For 12 crystals that contain ruthenium, the mean nearest-neighbour distance and transverse speed of sound were calculated with r2SCAN, using the unnamed plane-wave code, and are listed in the table.

```
crystal	structure	mean nearest-neighbour distance (Å)	transverse speed of sound (km/s)
Al2RhRu	Heusler	2.577	4.03
Al2Ru	Cmcm	2.568	4.02
Al4RhRu3	Im-3m	2.581	3.81
Al2NiRu	Heusler	2.531	3.77
Sr3Zr2RuO9	P-3m1	2.179	3.72
TiAlRhRu	P4mm	2.607	3.68
VRu3	Cu3Au type	2.669	3.65
IrRu3O8	Immm	1.940	3.61
Ti2Al2RhIrRu2	I4mm	2.609	3.50
Al4NiPtIrRu	Pmmm	2.538	3.12
Ba2LiRuO6	Fm-3m	2.104	2.85
Ru2W	P-3m1	2.599	2.61
```

The mean nearest-neighbour distance does not follow the transverse speed of sound in any clear way across this set. Compare VRu3 (transverse speed of sound 3.65 km/s, mean nearest-neighbour distance 2.669 Å) with IrRu3O8 (transverse speed of sound 3.61 km/s, mean nearest-neighbour distance 1.940 Å): the first property is nearly equal, the second is not.